# Crystals of space group R-3m that contain sulfur, calculated density and volume per atom

Calculations with PET-OMat-S in UPET were performed for 16 crystals of space group R-3m that contain sulfur, and the resulting density and volume per atom are collected in the table below. Unlike the other columns, the mean atomic mass was not calculated but derived from the formula.

| crystal | density (g/cm³) | volume per atom (Å³) | mean atomic mass (u) |
|---|---|---|---|
| AuBiS2 | 8.835 | 22.1 | 117.5 |
| Pb5Se3S2 | 7.707 | 28.8 | 133.7 |
| Pb4SeS3 | 7.503 | 27.8 | 125.5 |
| Cu2SeS | 6.339 | 15.6 | 59.5 |
| In2TeS | 5.997 | 26.9 | 97.3 |
| Ni3Bi3S8 | 5.942 | 21.1 | 75.7 |
| CdSnSeS | 5.819 | 24.4 | 85.5 |
| CoCuS2 | 5.597 | 13.8 | 46.6 |
| Cd4SnS5 | 5.588 | 21.7 | 72.9 |
| CdZnS2 | 5.373 | 18.7 | 60.5 |
| ZnGeS2 | 4.569 | 18.4 | 50.5 |
| MgCdS2 | 4.293 | 19.4 | 50.2 |
| TiSn3S8 | 3.904 | 23.4 | 55.0 |
| NaLaS2 | 3.637 | 25.8 | 56.5 |
| KLaS2 | 3.413 | 29.4 | 60.5 |
| AlCuS2 | 3.404 | 18.9 | 38.7 |

For most entries, a larger volume per atom is accompanied by a higher mean atomic mass. An exception is found in KLaS2 and AuBiS2: KLaS2 has the larger volume per atom of the two (29.4 Å³ against 22.1 Å³), yet its mean atomic mass is lower than that of AuBiS2 (60.5 u against 117.5 u). Although the volume per atom of AuBiS2 (22.1 Å³) is close to that of Cd4SnS5 (21.7 Å³), their mean atomic mass differs clearly: 117.5 u against 72.9 u.